The table lists 11 crystals of space group I-4m2 that contain phosphorus. For each, it gives the lattice parameter c and minimum optical phonon frequency. The values were calculated with LDA in GPAW 26.7.0.

| crystal | c (Å) | min. optical phonon at Γ (cm⁻¹) |
|---|---|---|
| AlGa2P2N | 15.30 | 107.6 |
| Al2BAs2P | 16.27 | 104.6 |
| AlGa2AsP2 | 16.45 | 81.5 |
| Ga3As2P | 16.66 | 72.1 |
| Al2GaAs2P | 16.67 | 80.9 |
| AlGa2SbP2 | 16.81 | 64.8 |
| Al2InAs2P | 17.05 | 64.4 |
| In2BAsP2 | 17.21 | 45.8 |
| AlIn2AsP2 | 17.21 | 55.5 |
| In3As2P | 17.82 | 50.3 |
| In3SbP2 | 17.98 | 42.7 |

A larger lattice parameter c generally went with a lower minimum optical phonon frequency. This was a tendency, not a strict rule. An exception appeared with Al2GaAs2P. Its lattice parameter c of 16.67 Å exceeded the 16.66 Å of Ga3As2P. Its minimum optical phonon frequency of 80.9 cm⁻¹ was nonetheless higher than that of Ga3As2P, which was 72.1 cm⁻¹. The 5 crystals that contain indium had a mean minimum optical phonon frequency of 51.7 cm⁻¹. The others averaged 85.2 cm⁻¹.